**The volume per atom and density of crystals that contain magnesium**

In this example, VASP 6.6.1 and PBEsol were used to calculate the volume per atom and density for 16 crystals that contain magnesium, and the results are collected in the table below. Only the mean atomic mass is not calculated here. It is simply derived from the formula of each crystal.

| crystal | structure | volume per atom (Å³) | density (g/cm³) | mean atomic mass (u) |
|---|---|---|---|---|
| MgAl2C2 | P-3m1 | 11.38 | 3.0 | 20 |
| MgZn3O4 | Cmmm | 9.65 | 6.1 | 36 |
| MgO | CsCl type | 9.08 | 3.7 | 20 |
| Mg3SnO | Pm-3m | 16.35 | 4.2 | 42 |
| MgI2 | CdI2 type | 34.56 | 4.5 | 93 |
| MgTiF4 | P4/mmm | 10.51 | 3.9 | 25 |
| MgRe3 | Fm-3m | 14.65 | 16.5 | 146 |
| Mg2BeS3 | Cm | 18.94 | 2.2 | 26 |
| MgH2 | P-1 | 11.21 | 1.3 | 9 |
| MgBH5 | Immm | 8.76 | 1.1 | 6 |
| MgF2 | Pa-3 | 10.03 | 3.4 | 21 |
| Mg3SiC | Pm-3m | 16.23 | 2.3 | 23 |
| MgI | P4/nmm | 33.36 | 3.8 | 76 |
| K2MgZnF6 | P1 | 13.00 | 3.6 | 28 |
| Mg3SnSe4 | P1 | 22.02 | 4.8 | 63 |
| Mg3ZnS4 | P4mm | 16.99 | 3.3 | 33 |

As a general pattern, the mean atomic mass tends to be higher where the volume per atom is larger. Some crystals may not follow it. Not every pair follows it. Compare Mg3SiC and MgZn3O4: the volume per atom of Mg3SiC is 16.23 Å³, that of MgZn3O4 is 9.65 Å³, but for the mean atomic mass we find 23 u for Mg3SiC and 36 u for MgZn3O4, so the mean atomic mass of Mg3SiC is lower. Looking down the column, MgI2 has the largest volume per atom in the table (34.56 Å³), while MgBH5 has the smallest (8.76 Å³).